We computed densities of states near the Fermi level with PBEsol in FLEUR for 7 crystals of four elements, and the table gives the results. The mean atomic mass simply comes from the formula and is not an output of the calculations.

| crystal | structure | mean atomic mass (u) | DOS within 0.2 eV of the Fermi level (states/eV per atom) |
|---|---|---|---|
| Hf2TaNbC4 | P4/mmm | 84.86 | 0.286 |
| Ti6AlGaC2 | P4/mmm | 40.79 | 0.586 |
| Cr2Cu2AsP | P4mm | 56.16 | 0.487 |
| InNi2BiO6 | R3 | 53.72 | 0.482 |
| HfNbPb2O6 | P4/mmm | 78.18 | 0.360 |
| Al4NiCuW2 | P4/mmm | 74.73 | 0.825 |
| ZrHfNO | R3m | 74.93 | 0.370 |

- On the whole, a crystal with a higher density of states near the Fermi level usually has a lower mean atomic mass.
- Look at Al4NiCuW2 and InNi2BiO6 to see that the rule is not strict: Al4NiCuW2 has a higher density of states near the Fermi level (0.825 states/eV per atom against 0.482 states/eV per atom), but a higher mean atomic mass (74.73 u against 53.72 u).
- Taking the 3 crystals that contain hafnium on their own gives a mean density of states near the Fermi level of 0.339 states/eV per atom, against 0.595 states/eV per atom for the others.